Calculated Fermi velocity and density of states at the Fermi level for crystals of three elements

Calculated values only: Fermi velocity and density of states at the Fermi level of 7 crystals of three elements, obtained with GPAW 26.7.0 at the LDA level. The crystal structures were relaxed beforehand with PBE. The mean atomic mass is not a calculated result. It follows directly from the formula.

| crystal | structure | mean Fermi velocity (×10⁵ m/s) | mean atomic mass (u) | DOS at the Fermi level (states/eV per atom) |
|---|---|---|---|---|
| NbSiC2 | P-4m2 | 3.4 | 36.25 | 0.7 |
| WSiC2 | P-4m2 | 4.1 | 58.99 | 0.7 |
| TaSiC2 | P-4m2 | 4.1 | 58.26 | 0.5 |
| SiGe2Pb | P3m1 | 4.5 | 95.14 | 0.2 |
| Ni2PdSn | Heusler | 5.6 | 85.63 | 0.6 |
| Ni2CuSn | Heusler | 6.1 | 74.91 | 0.6 |
| Ni2AgSn | Heusler | 6.1 | 85.99 | 0.6 |

Mean Fermi velocity: 4.0 ×10⁵ m/s for the 4 crystals that contain silicon, 5.9 ×10⁵ m/s for all others. The mean atomic mass mostly follows the Fermi velocity: the higher the one, the higher the other, with some exceptions. Compare Ni2CuSn with SiGe2Pb. The Fermi velocity of Ni2CuSn is 6.1 ×10⁵ m/s, that of SiGe2Pb 4.5 ×10⁵ m/s, and yet the mean atomic mass of Ni2CuSn (74.91 u) is lower than that of SiGe2Pb (95.14 u).